# Tellurium vacancies in crystals that contain sulfur: defect formation energy, gap between filled and empty levels, outward shift of the neighbours and maximum shift of a host atom

This page collects defect formation energy, gap between filled and empty levels, outward shift of the neighbours and maximum shift of a host atom for 13 tellurium vacancies in crystals that contain sulfur. All values come from PBEsol calculations in the unnamed plane-wave code.

| crystal | crystal structure | defect | defect formation energy (eV) | gap between filled and empty levels (eV) | mean outward shift of neighbours (Å) | max. shift of a host atom (Å) |
|---|---|---|---|---|---|---|
| Sn2TeS3 | R-3m | Te vacancy, cell of 23 atoms | 0.675 | 0.126 | 0.1 | 0.48 |
| Sb4Te2SeS3 | – | Te vacancy (6-fold site), sheet, cell of 19 atoms | 1.373 | 0.000 | -0.2 | 0.48 |
| Ge2TeS | Pm | Te vacancy, cell of 31 atoms | 1.499 | 0.172 | -0.1 | 0.55 |
| PtSnTeSe2S | – | Te vacancy, sheet, cell of 35 atoms | 1.635 | 0.518 | 0.1 | 0.27 |
| Hg4TeS3 | P-43m | Te vacancy, cell of 31 atoms | 1.652 | 0.395 | -0.5 | 0.87 |
| Pb4TeS3 | Amm2 | Te vacancy, cell of 31 atoms | 1.750 | 0.000 | -0.2 | 0.22 |
| Mg3Cd3Te2S4 | Pm | Te vacancy (site 1 of 2), cell of 47 atoms | 1.960 | 1.160 | -0.3 | 0.77 |
| Pb8Te4Se3S | C2/m | Te vacancy (site 1 of 2), cell of 31 atoms | 2.072 | 0.015 | -0.1 | 0.17 |
| Zn2CdTe2S | Cm | Te vacancy (next to 2 Cd and 2 Zn), cell of 35 atoms | 2.112 | 1.138 | -0.1 | 0.78 |
| Mg2TeS | P3m1 | Te vacancy, cell of 35 atoms | 2.525 | 1.352 | -0.2 | 0.88 |
| MgZn5Te3S3 | Pm | Te vacancy (site 2 of 3), cell of 23 atoms | 2.817 | 1.142 | -0.1 | 0.81 |
| Zn3Cd2Te2S3 | R3m | Te vacancy (site 2 of 2), cell of 29 atoms | 2.885 | 0.716 | -0.2 | 0.98 |
| Zn5Te2S3 | C2 | Te vacancy, cell of 39 atoms | 2.937 | 1.743 | -0.2 | 0.90 |

Of all crystals in the table, the Te vacancy in Zn3Cd2Te2S3 has the largest maximum shift of a host atom (0.98 Å) and the Te vacancy in Pb8Te4Se3S the smallest (0.17 Å). In most cases, a larger maximum shift of a host atom goes together with a larger gap between filled and empty levels. The tendency does not hold for the Te vacancy in Hg4TeS3 and the Te vacancy in Mg3Cd3Te2S4. With 0.87 Å against 0.77 Å, the Te vacancy in Hg4TeS3 has the larger maximum shift of a host atom, yet its gap between filled and empty levels (0.395 eV) is smaller than that of the Te vacancy in Mg3Cd3Te2S4 (1.160 eV). Averaging the maximum shift of a host atom gives 0.31 Å over the 3 crystals that contain selenium and 0.72 Å over the others.

We treat the defects as neutral and compute their energies for atom exchange with the pure elements.